Using the unnamed code at the r2SCAN level, we calculated the density and lattice parameter a of 7 crystals with the cubic perovskite structure. The results are tabulated below.

| crystal | density (g/cm³) | a (Å) |
|---|---|---|
| PbTiO3 | 8.3 | 3.94 |
| KTaO3 | 7.0 | 3.99 |
| KNbO3 | 4.7 | 4.00 |
| NaNbO3 | 4.4 | 3.95 |
| CsCaF3 | 4.1 | 4.52 |
| CsPbCl3 | 4.1 | 5.67 |
| KVF3 | 3.5 | 4.13 |

- PbTiO3 tops the table for density with 8.3 g/cm³, while KVF3 comes last with 3.5 g/cm³.
- Crystals with a higher density generally have a smaller lattice parameter a, although the trend is not without exceptions.
- The tendency does not hold for CsPbCl3 and KVF3. The density is 4.1 g/cm³ for CsPbCl3 and 3.5 g/cm³ for KVF3, while the lattice parameter a is 5.67 Å and 4.13 Å respectively, so the lattice parameter a of CsPbCl3 is larger.
- The mean density is 6.1 g/cm³ among the 4 crystals that contain oxygen and 3.9 g/cm³ among the rest.